We consider here 13 crystals that contain tantalum, whose density of states near the Fermi level and bulk modulus were computed with r2SCAN in the unnamed plane-wave code and are listed in the table that follows.

```
crystal    structure  DOS within 0.2 eV of the Fermi level (states/eV per atom)  bulk modulus (GPa)
TaGe        P6_3/mmc                                                       0.84               124.7
TaAl3         I4/mmm                                                       0.13               143.1
TaAs2         I4/mmm                                                       0.43               152.8
ZrTa2SiC4       P3m1                                                       0.57               186.9
TaV6          I4/mmm                                                       1.56               193.4
TaPd            R-3m                                                       0.85               205.6
TaNb2W         F-43m                                                       1.04               214.6
TaPd          P4/nmm                                                       0.50               220.5
TiTaRuW        F-43m                                                       0.53               243.4
TaMo2          P-3m1                                                       0.48               250.4
TiTaCo6        P-6m2                                                       0.83               253.9
TaCo6W         P-6m2                                                       0.88               291.9
TaNb3C4        Pm-3m                                                       0.35               319.5
```

The density of states near the Fermi level is highest for TaV6, with 1.56 states/eV per atom, and lowest for TaAl3, with 0.13 states/eV per atom. Knowing the density of states near the Fermi level of a crystal in this set would tell one little about its bulk modulus. With densities of states near the Fermi level of 0.84 states/eV per atom and 0.85 states/eV per atom, TaGe and TaPd (R-3m) are hardly distinguishable in this respect, yet the bulk modulus is 124.7 GPa for the one and 205.6 GPa for the other.